Computed maximum zone-centre phonon frequency without LO shift and density of states near the Fermi level of crystals of space group I4/mmm

Calculated with PBEsol in the unnamed plane-wave code, the maximum zone-centre phonon frequency without LO shift and density of states near the Fermi level of 10 crystals of space group I4/mmm are collected in the table below.

| crystal | max. phonon at Γ, no LO shift (cm⁻¹) | DOS within 0.2 eV of the Fermi level (states/eV per atom) |
|---|---|---|
| Cd5Te4Se | 143 | 0.4 |
| AlAg8 | 202 | 0.3 |
| ThPt2Ge2 | 265 | 0.5 |
| ThGa2Ru2 | 284 | 0.4 |
| Ta2AlRu | 340 | 1.0 |
| ThTc2Si2 | 384 | 1.0 |
| EuAl4 | 402 | 0.4 |
| CaFe2P2 | 427 | 0.4 |
| Ta2Nb3CN4 | 705 | 0.4 |
| Li2BC2 | 1522 | 0.3 |

The highest maximum zone-centre phonon frequency without LO shift in the table belongs to Li2BC2 (1522 cm⁻¹), the lowest to Cd5Te4Se (143 cm⁻¹). Maximum zone-centre phonon frequency without LO shift shows no clear dependence on density of states near the Fermi level here.